Shear modulus and mean nearest-neighbour distance across a set of crystals of three elements

Below, shear modulus and mean nearest-neighbour distance for 12 crystals of three elements. All of it was calculated in UPET at the PET-OMAD-S level.

```
crystal           shear modulus (GPa)  mean nearest-neighbour distance (Å)
GaB2Sb3 (P3m1)                   39.4                                2.324
NbW3Si4 (Pmm2)                   57.4                                2.513
Ge5Sn2S7 (C2/m)                  28.3                                2.614
Ta2AlGe (Immm)                   62.3                                2.674
Pd2BiAs (P-6m2)                  11.6                                2.681
AlIn2As3 (P-3m1)                 28.3                                2.721
CdSnSb2 (I-42d)                  21.2                                2.804
Sc4Cu3Ag (Im-3m)                 38.3                                2.821
KBiS2 (R-3m)                     24.4                                2.916
Y3ScCu4 (Im-3m)                  35.0                                2.922
InBiTe (P3m1)                     5.2                                3.074
K4PBr (R-3m)                      6.8                                3.194
```

Looking at shear modulus, the range runs from 5.2 GPa for InBiTe up to 62.3 GPa for Ta2AlGe. On the whole, the crystals with a higher shear modulus are the ones with a smaller mean nearest-neighbour distance. Compare Y3ScCu4 and Pd2BiAs. The shear modulus of Y3ScCu4 is higher (35.0 GPa against 11.6 GPa), but its mean nearest-neighbour distance is larger (2.922 Å against 2.681 Å). Averaged over the 3 crystals that contain bismuth, the shear modulus is 13.7 GPa, against 35.2 GPa for the rest.